This table reports calculated work function and density of states near the Fermi level for 7 films that contain zinc. The calculations used r2SCAN in GPAW 26.7.0. Geometries were taken from a prior relaxation with PBEsol.

| crystal | crystal structure | film | work function (eV) | DOS within 0.2 eV of the Fermi level (states/eV per atom) |
|---|---|---|---|---|
| Li2ZnGe(110) | F-43m | 10.8 Å | 3.29 | 0.12 |
| TiZn3(111) | Cu3Au type | 11.1 Å | 3.89 | 0.71 |
| Na3Zn5In2Sb5(100) | – | 11 Å, In at the surface | 4.45 | 0.22 |
| ZnAl4Pd(11-20) | R-3m | 8.3 Å | 4.49 | 0.41 |
| LiZnPt6(111) | – | 9 Å, Li at the surface | 4.87 | 0.92 |
| ZnGaPt6(111) | – | 9 Å, Ga at the surface | 5.08 | 0.78 |
| ZnAlPt6(111) | – | 9 Å, Al at the surface | 5.17 | 0.79 |

Crystals with a larger work function tend to have a higher density of states near the Fermi level. Na3Zn5In2Sb5(100) and TiZn3(111) depart from this tendency. Na3Zn5In2Sb5(100) has the larger work function (4.45 eV against 3.89 eV), yet its density of states near the Fermi level (0.22 states/eV per atom) is lower than that of TiZn3(111) (0.71 states/eV per atom).